For 8 films with (11-20) faces we calculated the ionisation energy and band gap with HSE06 in VASP, and the results are gathered in the table below. Structure relaxation was done separately with PBE before the calculations shown here.

| crystal | crystal structure | film | ionisation energy (eV) | band gap (eV) |
|---|---|---|---|---|
| In2BiSb(11-20) | R3m | 7.2 Å | 4.67 | 0.7 |
| GaIn2Sb2As(11-20) | P3m1 | 9.0 Å | 5.10 | 1.4 |
| Cs2PdC2(11-20) | P-3m1 | 11.5 Å | 2.77 | 1.6 |
| B2PN(11-20) | P3m1 | 5.8 Å | 5.72 | 1.7 |
| SiGe5(11-20) | P3m1 | 6.0 Å, H-capped | 5.10 | 2.0 |
| AlN(11-20) | P6_3/mmc | 8.3 Å | 5.49 | 3.1 |
| NaCuCl2(11-20) | P3m1 | 8.1 Å | 5.89 | 3.7 |
| YAgF4(11-20) | R-3m | 7.9 Å | 7.55 | 4.7 |

On the whole, the band gap follows the ionisation energy: where the ionisation energy is higher, the band gap tends to be larger too. The tendency does not hold for In2BiSb(11-20) and Cs2PdC2(11-20). Although the ionisation energy of In2BiSb(11-20) is higher (4.67 eV against 2.77 eV), its band gap is smaller than that of Cs2PdC2(11-20) (0.7 eV against 1.6 eV).